Films that contain selenium, electron affinity and mean nearest-neighbour distance

Calculated values, PBEsol in GPAW 26.7.0: electron affinity and mean nearest-neighbour distance for 8 films that contain selenium, one row per crystal.

| crystal | crystal structure | film | electron affinity (eV) | mean nearest-neighbour distance (Å) |
|---|---|---|---|---|
| GeSnSeS(110) | Pmc2_1 | 11.7 Å | 4.090 | 2.498 |
| OsSe2(001) | – | 9 Å, Se at the surface | 4.561 | 2.391 |
| SnPbSeS(11-20) | R3m | 12.6 Å | 3.550 | 2.696 |
| Ge3TeSeS(11-20) | P3m1 | 7.9 Å | 4.120 | 2.547 |
| Zn2HgSeS2(100) | Imm2 | 7.9 Å | 4.214 | 2.336 |
| BaTiSe3(11-20) | P3m1 | 9.0 Å | 3.163 | 2.568 |
| BaSe(001) | rock salt | 9.9 Å | 2.447 | 3.237 |
| HgSe(11-20) | wurtzite | 4.3 Å | 4.029 | 2.554 |

Crystals with a larger electron affinity mostly have a smaller mean nearest-neighbour distance, though not in every case. One exception is OsSe2(001): its electron affinity is larger than that of Zn2HgSeS2(100) (4.561 eV against 4.214 eV), yet its mean nearest-neighbour distance is larger (2.391 Å against 2.336 Å). Of all rows, BaSe(001) shows the largest mean nearest-neighbour distance, at 3.237 Å. The smallest mean nearest-neighbour distance belongs to Zn2HgSeS2(100), at 2.336 Å.